## Computed elastic constant C12, elastic constant C33, shear modulus and elastic constant C44 for crystals of space group P6_3/mmc

The table below has 11 crystals of space group P6_3/mmc in it. The columns are elastic constant C12, elastic constant C33, shear modulus and elastic constant C44. None of it is measured. It all comes from PET-OMat-S runs in UPET 0.3.1.

```
crystal,C12 (GPa),C33 (GPa),shear modulus (GPa),C44 (GPa)
MoB2,139.9,627.9,216.3,213
Ir5B4,275.1,340.3,102.6,171
Nb2GaC,96.1,260.8,96.8,125
Ti2AlN,63.5,287.0,107.9,120
AlW2N,223.8,470.0,110.8,107
Nb2Al3Pt,81.9,306.2,98.1,94
Nb2Co3Ni,137.3,309.7,76.5,52
SrIrAs,112.5,88.3,26.4,25
Mg,20.0,56.6,16.6,15
Na2SnPb,35.2,33.9,3.9,5
CsNiCl3,9.4,48.5,6.4,3
```

Now compare the shear modulus with the elastic constant C33. A higher shear modulus mostly comes with a higher elastic constant C33. Here's an exception. The shear modulus of Ti2AlN, 107.9 GPa, is higher than the 76.5 GPa of Nb2Co3Ni. Even so, the elastic constant C33 of Ti2AlN is lower: 287.0 GPa, where Nb2Co3Ni has 309.7 GPa.